We calculated the elastic constant C11, Young's modulus and bulk modulus of 10 crystals that contain tantalum with rev-vdW-DF2, using CP2K, and the results are collected in the table.

| crystal | C11 (GPa) | Young's modulus (GPa) | bulk modulus (GPa) |
|---|---|---|---|
| TaC (rock salt) | 754.1 | 562.8 | 335.4 |
| HfTaC2 (P4/mmm) | 574.3 | 529.5 | 295.4 |
| TaW2Mo (F-43m) | 473.8 | 323.5 | 274.6 |
| TaPd3 (Cu3Au type) | 296.7 | 156.9 | 218.9 |
| TaAs (I4_1md) | 284.8 | 231.7 | 176.6 |
| Ta3Nb (Fm-3m) | 270.6 | 163.2 | 191.1 |
| Ta2Si (antifluorite) | 210.1 | 81.3 | 171.4 |
| HfTaGe2 (P4/mmm) | 210.1 | 157.5 | 132.4 |
| HfTaSe4 (P-6m2) | 134.8 | 62.5 | 43.3 |
| TaWTe4 (P-6m2) | 117.5 | 62.5 | 39.1 |

The elastic constant C11 and the bulk modulus tend to move together. A higher elastic constant C11 usually comes with a higher bulk modulus, but not in every case. One exception is TaAs compared with Ta3Nb. Although the elastic constant C11 of TaAs is higher, at 284.8 GPa against 270.6 GPa, its bulk modulus of 176.6 GPa is lower than the 191.1 GPa of Ta3Nb. Of all the crystals listed, TaC has the highest bulk modulus (335.4 GPa) and TaWTe4 the lowest (39.1 GPa).